**Minimum direct gap and formation energy of crystals that contain lead**

Below you will find 7 crystals that contain lead with their minimum direct gap and formation energy, all of them computed with PBE+D3(BJ) in SIESTA.

```
crystal	structure	minimum direct gap (eV)	formation energy (eV/atom)
SiPbC2	P3m1	0.393	0.9099
KPb2PCl2	P-6m2	0.669	-1.0771
HgPbTeSe	P3m1	0.706	-0.2038
Hg5PbS6	Pm	0.796	-0.3733
Si3PbC4	Pmm2	1.100	0.2699
PbO	Pbcm	2.146	-1.1046
CaPbF4	R-3m	4.944	-3.2645
```

Of all the crystals here, CaPbF4 has the largest minimum direct gap (4.944 eV), while SiPbC2 has the smallest (0.393 eV). The minimum direct gap and the formation energy mostly move in opposite directions here: when the minimum direct gap is larger, the formation energy tends to be lower. This does not hold for Si3PbC4 and KPb2PCl2. Although Si3PbC4 has a larger minimum direct gap, 1.100 eV against 0.669 eV, its formation energy of 0.2699 eV/atom is higher than the -1.0771 eV/atom of KPb2PCl2.